A table of density and mean nearest-neighbour distance for crystals of two elements

This table shows the density and mean nearest-neighbour distance of 11 crystals of two elements. None of the values is measured: all were calculated in the unnamed code with r2SCAN+SOC.

| crystal | density (g/cm³) | mean nearest-neighbour distance (Å) |
|---|---|---|
| ThIr (Cmcm) | 15.1 | 2.909 |
| TiGa2 (I4/mmm) | 6.5 | 2.758 |
| Zr2S (CdI2 type) | 5.8 | 2.585 |
| CuMo (P4/mmm) | 9.8 | 2.572 |
| Ti3Cu (Pm-3n) | 5.6 | 2.559 |
| AlPd3 (I4/mcm) | 9.9 | 2.557 |
| Cu5Ag (P4/mmm) | 9.5 | 2.526 |
| V5Au (Cmmm) | 9.1 | 2.499 |
| Ti2S (P6_3/mmc) | 4.4 | 2.467 |
| TiP (P6_3/mmc) | 4.2 | 2.464 |
| KN3 (I4/mcm) | 1.2 | 1.726 |

Of all the crystals listed, ThIr has the largest mean nearest-neighbour distance, at 2.909 Å. The smallest mean nearest-neighbour distance belongs to KN3, at 1.726 Å. Crystals with a larger mean nearest-neighbour distance tend to have a higher density as well. The tendency is not without exceptions. Compare TiGa2 with AlPd3: the mean nearest-neighbour distance of TiGa2, 2.758 Å, is larger than the 2.557 Å of AlPd3, and yet the density of TiGa2, 6.5 g/cm³, is lower than that of AlPd3, 9.9 g/cm³.